**Crystals of the CsCl type, calculated transverse speed of sound and lattice parameter a**

Logged here are 10 crystals of the CsCl type with their transverse speed of sound and lattice parameter a, computed at the PET-OMAD-S level using UPET.

| crystal | transverse speed of sound (km/s) | a (Å) |
|---|---|---|
| ReMo | 2.39 | 3.1067 |
| FeSi | 4.28 | 2.7327 |
| LaAg | 1.07 | 3.7657 |
| LaCu | 1.38 | 3.5774 |
| VW | 2.11 | 3.0519 |
| CsCl | 1.59 | 4.0632 |
| LiHg | 1.29 | 3.2525 |
| ScAg | 2.21 | 3.3803 |
| ScRh | 2.57 | 3.1832 |
| ScAu | 1.92 | 3.3537 |

Taken across the table, the crystals with the higher transverse speed of sound mostly show the smaller lattice parameter a. CsCl goes against this: its transverse speed of sound is higher than that of LiHg (1.59 km/s against 1.29 km/s), yet its lattice parameter a is larger (4.0632 Å against 3.2525 Å).